Formation energy, density, shear modulus and bulk modulus: calculated values for crystals of four elements

For 15 crystals of four elements, the formation energy, density, shear modulus and bulk modulus were calculated with PBE in GPAW 26.7.0. The results are listed in the table below. Volumes calculated with PBE are usually slightly larger than measured ones. The densities are correspondingly slightly too low. These calculations say nothing about whether each crystal can be made. Some of the crystals exist only on paper.

\begin{tabular}{lrrrr}
\hline
crystal & formation energy (eV/atom) & density (g/cm³) & shear modulus (GPa) & bulk modulus (GPa) \\
\hline
NaCaLaBr6 (P312) & -2.005 & 3.612 & 8.77 & 20 \\
GaCuAsCl (Cc) & -0.308 & 4.152 & 12.15 & 24 \\
Li3PSe2S2 (Fmm2) & -0.848 & 2.618 & 11.77 & 31 \\
GeSn2Te2Se (P3m1) & -0.254 & 6.003 & 19.91 & 32 \\
KAg2PS4 (I-42m) & -0.487 & 3.660 & 12.99 & 37 \\
SrAgSeCl (P4/nmm) & -1.419 & 5.170 & 15.54 & 38 \\
ZnCd2Te2Se (P3m1) & -0.512 & 5.489 & 16.46 & 41 \\
ZnBeCdTe3 (P3m1) & -0.370 & 5.412 & 21.01 & 43 \\
Cd3TeSeS (Imm2) & -0.561 & 5.271 & 15.16 & 44 \\
Li2AlGaGe2 (R3m) & -0.279 & 3.852 & 44.64 & 53 \\
AlGaIn2As4 (P-4m2) & -0.315 & 4.917 & 30.96 & 56 \\
Zn2CdSe2S (I-4m2) & -0.693 & 4.955 & 23.21 & 56 \\
BaMoGeO6 (P312) & -2.126 & 4.956 & 34.49 & 91 \\
YZnAlPd (F-43m) & -0.615 & 6.535 & 16.36 & 93 \\
Hf2TaNbC4 (P4/mmm) & -0.821 & 11.880 & 206.60 & 277 \\
\hline
\end{tabular}

The bulk modulus is highest for Hf2TaNbC4 (277 GPa) and lowest for NaCaLaBr6 (20 GPa). There is a general tendency for the shear modulus to be higher where the bulk modulus is higher. The tendency does not hold for Cd3TeSeS and GeSn2Te2Se. The bulk modulus of Cd3TeSeS, 44 GPa, is higher than that of GeSn2Te2Se, 32 GPa, but its shear modulus, 15.16 GPa, is lower than the 19.91 GPa of GeSn2Te2Se.